Calculated values of the formation energy, effective electron mass and minimum direct gap for 13 crystals of three elements are summarized below. The calculations used PBEsol as implemented in VASP. The mean atomic mass is given for reference and follows from the formula, not from the calculations.

```
crystal         structure  formation energy (eV/atom)  electron mass (mₑ)  mean atomic mass (u)  minimum direct gap (eV)
ZrSn5N8             F-43m                       -0.21               0.130                 56.92                    0.748
LiAlSe2               R3m                       -0.94               0.178                 47.97                    0.753
Al2SbAs              C222                       -0.25               0.206                 62.66                    1.045
CdSn5O6                Cm                       -1.20               0.269                 66.83                    0.899
CsNaS              P4/nmm                       -1.10               0.271                 62.65                    2.647
InBN2              Pmn2_1                       -0.17               0.317                 38.41                    1.106
CsNa3O2              C2/m                       -1.14               0.335                 38.98                    1.399
CdP2O6              P-31m                       -1.97               0.364                 30.04                    4.570
Na3LiO2             Pn-3m                       -1.31               0.367                 17.98                    2.384
CsSrF3   cubic perovskite                       -3.43               0.456                 55.50                    6.255
CaHfO3               P4mm                       -3.40               0.606                 53.31                    4.006
SiTe2O6            P2_1/c                       -1.68               0.969                 42.14                    3.660
CoSbS               P2_13                       -0.47               6.343                 70.92                    0.697
```

As a rule, though not without exceptions, the crystals with the larger minimum direct gaps show the lower formation energies. An example that departs from the trend is InBN2. Its minimum direct gap of 1.106 eV lies above the 0.753 eV of LiAlSe2, yet its formation energy is higher: -0.17 eV/atom against -0.94 eV/atom.